Calculated minimum direct gap and mean nearest-neighbour distance of single layers

For 8 single layers, the minimum direct gap and mean nearest-neighbour distance were calculated with PBE, using the unnamed plane-wave code, and the results are collected in the table.

```json
[
  {"crystal": "Bi2Te2O", "minimum direct gap (eV)": 0.8, "mean nearest-neighbour distance (Å)": 2.75},
  {"crystal": "Co2Br3Cl3", "minimum direct gap (eV)": 1.0, "mean nearest-neighbour distance (Å)": 2.32},
  {"crystal": "AlCl3", "minimum direct gap (eV)": 5.5, "mean nearest-neighbour distance (Å)": 2.35},
  {"crystal": "Sn4Se7S", "minimum direct gap (eV)": 0.9, "mean nearest-neighbour distance (Å)": 2.71},
  {"crystal": "Bi2S2O", "minimum direct gap (eV)": 1.0, "mean nearest-neighbour distance (Å)": 2.52},
  {"crystal": "In2SeS", "minimum direct gap (eV)": 1.6, "mean nearest-neighbour distance (Å)": 2.62},
  {"crystal": "HfTiSiGeTe8", "minimum direct gap (eV)": 0.6, "mean nearest-neighbour distance (Å)": 2.71},
  {"crystal": "Bi2Se2O", "minimum direct gap (eV)": 1.1, "mean nearest-neighbour distance (Å)": 2.61}
]
```

In most pairs of crystals, the one with the larger mean nearest-neighbour distance has the smaller minimum direct gap. The tendency does not hold for In2SeS compared with Co2Br3Cl3. With 2.62 Å its mean nearest-neighbour distance is larger than the 2.32 Å of Co2Br3Cl3, while its minimum direct gap of 1.6 eV is larger than 1.0 eV. In the minimum direct gap column, the top value is found for AlCl3 and the bottom value for HfTiSiGeTe8, 5.5 eV and 0.6 eV respectively.